I have now computed effective electron mass and effective hole mass for 17 crystals that contain antimony with r2SCAN, running VASP, and the results are collected in the following table. I did not relax the structures in this step. They come from an earlier relaxation with PBEsol.

```
crystal,structure,electron mass (mₑ),hole mass (mₑ)
Fe2SbAsS2,P2_1,4.34,1.148
KNa4AgSb2,R-3m,0.52,0.427
TaSbO5,Amm2,0.47,2.041
SnPbSb2Cl2O4,Amm2,0.34,1.049
Al4SbAs2P,R3m,0.33,0.288
AlB2Sb2As,P3m1,0.33,0.230
LiSbTeO,R3m,0.30,0.266
BSbO4,I4_1/amd,0.29,1.734
Al3Ga2Sb2As3,Cm,0.27,0.198
NbSbO4,Cmmm,0.25,0.797
InSbTe2Se,Cm,0.22,0.428
Al5In3Sb2As2P4,Cm,0.17,0.242
Al2SbAs,R3m,0.13,0.227
Al3GaSb3P,Cm,0.13,0.197
Al3Ga4SbAs6,I-4m2,0.10,0.192
GaAlSb2,Cm,0.09,0.152
AlGa2InSb4,Cm,0.06,0.096
```

I see a general tendency for a larger effective electron mass to go with a larger effective hole mass. I note an exception in KNa4AgSb2 compared with BSbO4: its effective electron mass is larger (0.52 mₑ versus 0.29 mₑ), while its effective hole mass is smaller (0.427 mₑ versus 1.734 mₑ). Another exception comes from AlB2Sb2As and InSbTe2Se. Although AlB2Sb2As has the larger effective electron mass of the two (0.33 mₑ versus 0.22 mₑ), its effective hole mass (0.230 mₑ) is smaller than that of InSbTe2Se (0.428 mₑ). The effective hole mass ranges from 0.096 mₑ for AlGa2InSb4 to 2.041 mₑ for TaSbO5. The 5 crystals that contain oxygen have a mean effective hole mass of 1.177 mₑ, while the others average 0.319 mₑ.